For this exercise we took 19 crystals of space group I4mm and calculated their mean nearest-neighbour distance and density of states near the Fermi level with PBEsol, using SIESTA. The results are in the table.

| crystal | mean nearest-neighbour distance (Å) | DOS within 0.2 eV of the Fermi level (states/eV per atom) |
|---|---|---|
| BaPtSi3 | 2.638 | 0.335 |
| LaAl3Pt | 2.627 | 0.503 |
| HfGaNi2As | 2.431 | 0.593 |
| SrPtGe3 | 2.661 | 0.324 |
| BaNi2SbAs | 2.606 | 0.710 |
| ZrHfNbN3 | 2.203 | 0.373 |
| LaAl3Cu | 2.587 | 0.277 |
| SnP | 2.632 | 0.253 |
| TaSbSe5 | 2.485 | 0.455 |
| BaCuPbO4 | 2.118 | 0.376 |
| MnAlMo | 2.509 | 0.458 |
| In2PdSn2 | 3.029 | 0.476 |
| SrCuPbO4 | 2.073 | 0.320 |
| InCuAg | 2.713 | 0.247 |
| Cu2Au2BiSb | 2.707 | 0.403 |
| SrCuGe3 | 2.625 | 0.238 |
| TaSbS5 | 2.356 | 0.432 |
| CaCuPbO4 | 2.033 | 0.293 |
| SrLaCuO4 | 2.097 | 0.261 |

Sorting the crystals by mean nearest-neighbour distance did not put the density of states near the Fermi level in any clear order. In the series CaCuPbO4 2.033 Å, SrCuPbO4 2.073 Å, BaCuPbO4 2.118 Å, only one element changed, each time to the next one down the same group. Each step raised the mean nearest-neighbour distance. Of all the crystals, In2PdSn2 had the largest mean nearest-neighbour distance (3.029 Å), while CaCuPbO4 had the smallest (2.033 Å).